## Calculated band gap and net spin moment per atom for crystals of two elements

This report covers 9 crystals of two elements. Their band gap and net spin moment per atom were obtained from HSE06 calculations carried out with VASP. The crystal structures were relaxed beforehand with rev-vdW-DF2, a different method from the one used for these values. Unlike the other columns, the mean atomic mass needs no calculation. It follows from the formula.

```
crystal	band gap (eV)	mean atomic mass (u)	net moment per atom (μB)
FeTe (NiAs type)	0.000	91.72	1.36
CoBr2 (CdI2 type)	3.326	72.91	1.00
FeCl2 (R-3m)	0.000	42.25	1.33
CrTe2 (P-3m1)	0.000	102.40	0.89
FeBr3 (R-3)	2.036	73.89	1.25
CoCl2 (C2/m)	3.898	43.28	0.00
NiBr2 (R-3m)	3.135	72.83	0.67
CrS2 (Pa-3)	0.000	38.71	0.69
MnBr2 (C2/m)	4.355	71.58	0.00
```

Of the crystals in the table, 3 contain iron. Their mean net spin moment per atom is 1.31 μB, while the others have a mean of 0.54 μB. Crystals with a larger net spin moment per atom tend to have a smaller band gap, though this is not a strict rule. Compare FeBr3 with CrS2. Although FeBr3 has a larger net spin moment per atom (1.25 μB versus 0.69 μB), its band gap is larger (2.036 eV versus 0.000 eV).